Here we give the Fermi velocities of 8 crystals of three elements. The values come from PW91 calculations in VASP. The structures used here come from an earlier relaxation with PBEsol. The calculations do not give the mean atomic mass. We obtain it from the formula.

\begin{tabular}{lrr}
\hline
crystal & mean atomic mass (u) & mean Fermi velocity (×10⁵ m/s) \\
\hline
SiPbBi2 (R3m) & 163.3 & 5.9 \\
InTlAs2 (P4/mmm) & 117.3 & 7.9 \\
Nb2GaRh (Pmmm) & 89.6 & 4.7 \\
Nb2SeC (Imm2) & 69.2 & 3.7 \\
Li2InPd (F-43m) & 58.8 & 8.9 \\
Nb2CS (Imm2) & 57.5 & 3.2 \\
FeCo2Si (Heusler) & 50.4 & 2.4 \\
V2SiC (R-3m) & 35.5 & 2.8 \\
\hline
\end{tabular}

The table shows a trend. When the Fermi velocity is higher, the mean atomic mass is mostly higher too. Compare Li2InPd and SiPbBi2: Fermi velocity 8.9 ×10⁵ m/s and 5.9 ×10⁵ m/s, mean atomic mass 58.8 u and 163.3 u. Here the crystal with the higher Fermi velocity has the lower mean atomic mass, against the trend. The Fermi velocity is highest for Li2InPd (8.9 ×10⁵ m/s) and lowest for FeCo2Si (2.4 ×10⁵ m/s).